For 11 films with (110) faces, band gap, ionisation energy and electron affinity were computed with WC, using Quantum ESPRESSO, and are collected below. The geometries used here come from an earlier relaxation with r2SCAN.

```
crystal	crystal structure	film	band gap (eV)	ionisation energy (eV)	electron affinity (eV)
BaO2(110)	I4/mmm	16.0 Å	2.15	3.18	1.027
NaSbO2(110)	C2/c	9.2 Å	1.85	4.04	2.195
TiCoSb(110)	half-Heusler	12.5 Å	0.25	4.38	4.133
SiC(110)	zinc blende	9.2 Å, H-capped	1.93	5.06	3.127
CdSnP2(110)	I-42d	8.3 Å	0.90	5.25	4.349
AlAs(110)	zinc blende	16.1 Å	0.97	5.31	4.342
CdGeP2(110)	I-42d	8.1 Å	0.91	5.35	4.440
GaInS3(110)	C2/m	11.0 Å	0.20	5.53	5.334
Li2SiO3(110)	Cmc2_1	14.0 Å	4.39	5.74	1.345
Na3BrCl2(110)	I4/mmm	11.4 Å	4.68	6.51	1.830
Ta2O5(110)	C2/c	9.1 Å	3.07	6.60	3.522
```

Crystals with a larger band gap tend to have a smaller electron affinity, though not in every case. Not every pair follows the tendency. The band gap of CdGeP2(110) is larger than that of TiCoSb(110) (0.91 eV versus 0.25 eV), while its electron affinity of 4.440 eV is larger than the 4.133 eV of TiCoSb(110). The 4 crystals that contain oxygen have a mean electron affinity of 2.022 eV, against 3.936 eV for the rest.